In this experiment the lattice parameter a, net spin moment per atom and formation energy of 7 crystals of space group Im-3m that contain germanium were computed with PBE+U, and VASP 6.6.1 was used for all runs. The table collects the results.

| crystal | a (Å) | net moment per atom (μB) | formation energy (eV/atom) |
|---|---|---|---|
| Gd3Ni6Ge2 | 8.90 | 1.935 | -0.523 |
| Gd4Os7Ge6 | 8.43 | 1.590 | -0.346 |
| Gd4Co7Ge6 | 8.20 | 1.705 | -0.487 |
| Gd3Co6Ge2 | 8.88 | 1.599 | -0.324 |
| Gd4RhIr6Ge6 | 8.48 | 1.679 | -0.812 |
| Gd6Pt13Ge4 | 9.61 | 1.852 | -0.933 |
| Eu3Pd6Ge2 | 9.72 | 1.963 | -0.657 |

Of all crystals in the table, Eu3Pd6Ge2 has the largest net spin moment per atom, at 1.963 μB, and Gd4Os7Ge6 the smallest, at 1.590 μB. In most pairs of crystals, the one with the larger lattice parameter a also has the larger net spin moment per atom. Compare Gd3Co6Ge2 with Gd4Co7Ge6: although Gd3Co6Ge2 has the larger lattice parameter a, 8.88 Å as opposed to 8.20 Å, its net spin moment per atom (1.599 μB) is smaller than that of Gd4Co7Ge6 (1.705 μB).